**Band gap, energy above the bulk, work function and mean nearest-neighbour distance of sheets that contain selenium**

I ran LDA calculations in VASP for 6 sheets that contain selenium, and the table gives the resulting band gap, energy above the bulk, work function and mean nearest-neighbour distance.

```
crystal	form	band gap (eV)	energy above the bulk (J/m²)	work function (eV)	mean nearest-neighbour distance (Å)
TiSe2	2 layers	0.0	0.33	5.6	2.5133
TiSnSe2S2	2 layers	0.0	0.24	6.1	2.4830
HfSnSe2S2	single layer	0.0	0.19	6.0	2.5640
TaSe2	5 layers	0.0	0.24	5.7	2.5732
ZrTeSe	single layer	0.0	0.27	5.1	2.7213
GeSeS	2 layers	0.0	0.19	6.0	2.4543
```

Crystals with a larger work function mostly had a lower energy above the bulk. This did not hold for TiSnSe2S2 compared with HfSnSe2S2. With a larger work function of 6.1 eV against 6.0 eV, TiSnSe2S2 still had a higher energy above the bulk, 0.24 J/m² against 0.19 J/m². For the 3 crystals that contain sulfur, the energy above the bulk averaged 0.21 J/m², compared with 0.28 J/m² for the remaining ones.